## Table of density and mean nearest-neighbour distance for crystals of four elements

Below, the density and mean nearest-neighbour distance are listed for 9 crystals of four elements. These values were obtained from calculations with PBEsol in VASP 6.6.1.

\begin{tabular}{lrr}
\hline
crystal & density (g/cm³) & mean nearest-neighbour distance (Å) \\
\hline
ZrTa2Nb2N5 (I4/mmm) & 10.9 & 2.187 \\
GeAs2Te2S2 (Imm2) & 5.4 & 2.453 \\
Pd3Pt2RuSi3 (Amm2) & 11.7 & 2.410 \\
AlGa2As2P (P3m1) & 4.4 & 2.406 \\
WSi2SnO8 (I-4m2) & 6.2 & 1.720 \\
Li4MgPbO4 (C2/m) & 4.6 & 1.967 \\
SrCaTi2O6 (P4mm) & 4.5 & 2.033 \\
Li2LaBiS4 (C2/m) & 4.7 & 2.683 \\
SrAl2SnO6 (P4/mmm) & 5.8 & 1.995 \\
\hline
\end{tabular}

In this table, the mean nearest-neighbour distance does not follow the density in any clear way. The density ranges from 4.4 g/cm³ for AlGa2As2P to 11.7 g/cm³ for Pd3Pt2RuSi3. It cannot be concluded from these calculations that all of the crystals can be made. Some of them have so far existed only on paper.